Computed density and mean nearest-neighbour distance for crystals of space group Amm2

This brief covers 12 crystals of space group Amm2. Their density and mean nearest-neighbour distance, as listed in the table, were calculated with MACE-MPA-0 in MACE. Unlike the other columns, the mean atomic mass is determined by the formula alone.

```
crystal     mean atomic mass (u)  density (g/cm³)  mean nearest-neighbour distance (Å)
FeRuP                         63              8.4                               2.2529
Li4Fe3MoP4                    35              4.1                               2.3750
Co3Au3Sn2                    126             12.2                               2.6166
KNaTa2O6                      52              6.7                               2.1529
SiSn3C4                       54              6.0                               2.0435
Ti2Al3Si                      34              3.7                               2.6762
La2YAlO6                      49              5.6                               2.1373
NbSe2F                        67              4.0                               2.2514
Si7Ge                         34              2.7                               2.3710
TiTaN2                        64             10.3                               2.1795
Ni2Cu3Ag                      69              9.1                               2.5383
Y3BiSeSO4                     65              6.1                               2.4466
```

Of all entries, the density is highest for Co3Au3Sn2, at 12.2 g/cm³, and lowest for Si7Ge, at 2.7 g/cm³. The table shows a tendency for density and mean atomic mass to increase together: where the density is higher, the mean atomic mass is mostly higher. KNaTa2O6 and NbSe2F run against this tendency. The density of KNaTa2O6 is higher (6.7 g/cm³ against 4.0 g/cm³), yet its mean atomic mass is lower (52 u against 67 u). In comparison with KNaTa2O6, the crystal NbSe2F has heavier atoms yet a lower density. The reason is the volume per atom: 27.667 Å³ for NbSe2F and 12.862 Å³ for KNaTa2O6. Of the crystals listed, 3 contain silicon. Their mean density is 4.1 g/cm³, while that of the others is 7.4 g/cm³.